**Data brief: mean nearest-neighbour distance and minimum optical phonon frequency of crystals of space group P-6m2**

The mean nearest-neighbour distance and minimum optical phonon frequency of 16 crystals of space group P-6m2 were computed at the MACE-MPA-0 level with MACE. The table below gives the results.

| crystal | mean nearest-neighbour distance (Å) | min. optical phonon at Γ (cm⁻¹) |
|---|---|---|
| TaV3C4 | 2.028 | 111.41 |
| NbCo6W | 2.501 | 107.07 |
| NbCrMo2N4 | 2.151 | 96.11 |
| Fe3Ni3Sn2 | 2.538 | 84.84 |
| Mn3Cr3Bi2 | 2.676 | 61.69 |
| Al2InCuO4 | 1.964 | 61.42 |
| Co2PBr | 2.383 | 57.81 |
| Sc2AgAuO4 | 2.100 | 43.02 |
| Al3Ni2Cu3 | 2.396 | 29.79 |
| AlGaAg2O4 | 2.023 | 28.34 |
| BaAlGe | 2.894 | 26.76 |
| Ru2CO | 2.083 | −28.32 |
| Ru2GeO | 2.377 | −75.22 |
| Ru2SiO | 2.315 | −76.10 |
| Nb3CrC2N2 | 2.179 | −80.39 |
| LaScIn2O6 | 2.189 | −163.45 |

The minimum optical phonon frequency and the mean nearest-neighbour distance showed no evident connection across these crystals. Averaged over the 3 crystals that contain ruthenium, the minimum optical phonon frequency was −59.88 cm⁻¹, against 35.72 cm⁻¹ for the rest. A negative frequency in the table marked an imaginary phonon mode and meant that the structure, as computed, was not stable.